The data set covers 9 films that contain nitrogen. For each of them the ionisation energy, minimum direct gap and electron affinity were calculated in the unnamed plane-wave code with PBE0, and the results are listed in the table. The geometries come from an earlier relaxation with PBEsol and were kept as they were for the present calculations.

| crystal | crystal structure | film | ionisation energy (eV) | minimum direct gap (eV) | electron affinity (eV) |
|---|---|---|---|---|---|
| ScAlN2(110) | P4/mmm | 17.2 Å | 4.50 | 2.89 | 1.610 |
| ScInN2(110) | P4/mmm | 4.5 Å | 4.44 | 2.18 | 3.001 |
| Ca2VN3(001) | C2/c | 5.7 Å | 5.24 | 3.40 | 1.845 |
| Sc2AlInN4(11-20) | R-3m | 7.9 Å | 4.70 | 2.32 | 2.386 |
| YScInN3(11-20) | P3m1 | 10.0 Å | 4.50 | 2.60 | 1.904 |
| GaIn3N4(11-20) | R3m | 8.6 Å | 6.16 | 2.05 | 4.125 |
| Si2N2O(110) | Cmc2_1 | 9.4 Å | 8.01 | 6.10 | 2.131 |
| Sc3InN4(11-20) | R-3m | 8.0 Å | 4.48 | 2.18 | 2.404 |
| NaScZn4N4(100) | P2/m | 5.8 Å | 4.43 | 2.55 | 1.880 |

Of all entries, Si2N2O(110) has the largest minimum direct gap, at 6.10 eV, while GaIn3N4(11-20) has the smallest minimum direct gap, at 2.05 eV. Across the table, crystals with a larger minimum direct gap tend to have a smaller electron affinity, although the trend is not strict. Set against ScAlN2(110), Si2N2O(110) breaks the pattern: with 6.10 eV its minimum direct gap is larger than the 2.89 eV of ScAlN2(110), but with 2.131 eV its electron affinity is larger than the 1.610 eV of ScAlN2(110). Splitting the table into the 5 crystals that contain indium and all others gives mean minimum direct gaps of 2.27 eV and 3.73 eV, respectively.